Values of formation energy, density and lattice parameter a for crystals with the cubic perovskite structure

Below are 10 crystals with the cubic perovskite structure with their formation energy, density and lattice parameter a. All values were calculated with MACE-MPA-0 using MACE.

| crystal | formation energy (eV/atom) | density (g/cm³) | a (Å) |
|---|---|---|---|
| CsPbBr3 | -1.46 | 4.43 | 6.01 |
| SrGeSe3 | -0.67 | 4.87 | 5.13 |
| SrHfS3 | -1.69 | 4.91 | 4.97 |
| SrGeS3 | -0.77 | 3.81 | 4.82 |
| LuYO3 | -3.06 | 7.02 | 4.19 |
| BaTaO3 | -3.00 | 8.61 | 4.13 |
| HfGeO3 | -2.30 | 7.19 | 4.10 |
| EuNbO3 | -2.88 | 7.15 | 4.08 |
| CdTiO3 | -2.23 | 5.87 | 3.89 |
| SrGeO3 | -2.35 | 6.04 | 3.85 |

The highest formation energy in the table belongs to SrGeSe3, at -0.67 eV/atom, and the lowest formation energy belongs to LuYO3, at -3.06 eV/atom. The density and the formation energy mostly move in opposite directions, so a higher density usually means a lower formation energy. Not every pair fits. The density of HfGeO3 is higher than that of LuYO3 (7.19 g/cm³ against 7.02 g/cm³), and still the formation energy of HfGeO3 is higher (-2.30 eV/atom against -3.06 eV/atom). The 6 crystals that contain oxygen have a mean formation energy of -2.64 eV/atom, the others one of -1.15 eV/atom.